## Calculated substitution energy and distance to the site's neighbours for a set of point defects in crystals that contain sulfur

The table below collects the substitution energy and distance to the site's neighbours of 15 point defects in crystals that contain sulfur, all of which were calculated at the r2SCAN level with the unnamed code.

```
crystal       crystal structure                             defect  substitution energy (eV)  mean distance to neighbours (Å)
BaAl2Se2S2                 Cccm          O-doped, cell of 28 atoms                      -2.0                             1.77
Na2SO4                     Fddd          F-doped, cell of 28 atoms                       1.0                             2.15
V5S4                       I4/m          C-doped, cell of 27 atoms                       2.2                             2.16
OsS2                       Pa-3          P-doped, cell of 48 atoms                       0.8                             2.32
Li3NbS4                   P-43m         Cu-doped, cell of 32 atoms                       1.6                             2.35
CdCu2SnS4                 I-42m          P-doped, cell of 32 atoms                       1.3                             2.36
HgS                 zinc blende         Au-doped, cell of 54 atoms                       1.3                             2.47
Ga2Ag2TeS3                   C2         Ge-doped, cell of 32 atoms                       2.0                             2.49
Mg2Zn2SiGeS8               C2/m         Li-doped, cell of 28 atoms                       0.1                             2.51
NbW2S6                        –  Cl-doped, sheet, cell of 45 atoms                      -0.3                             2.52
BaNbS3                 P6_3/mmc         Zr-doped, cell of 30 atoms                      -1.9                             2.56
HfTaNb2S8                     –  Se-doped, sheet, cell of 36 atoms                       0.4                             2.60
Mg2Zn3S5                    R3m         In-doped, cell of 40 atoms                       3.2                             2.61
InS                        Pnnm         Te-doped, cell of 32 atoms                       0.9                             2.83
SnS2                      Fd-3m         Te-doped, cell of 48 atoms                       0.9                             2.86
```

Across the table, the substitution energy and the distance to the site's neighbours appear largely unrelated. The highest substitution energy in the set belongs to In-doped Mg2Zn3S5 (3.2 eV), and the lowest to O-doped BaAl2Se2S2 (-2.0 eV).

The defect energies are for neutral defects, with atoms exchanged with the pure elements.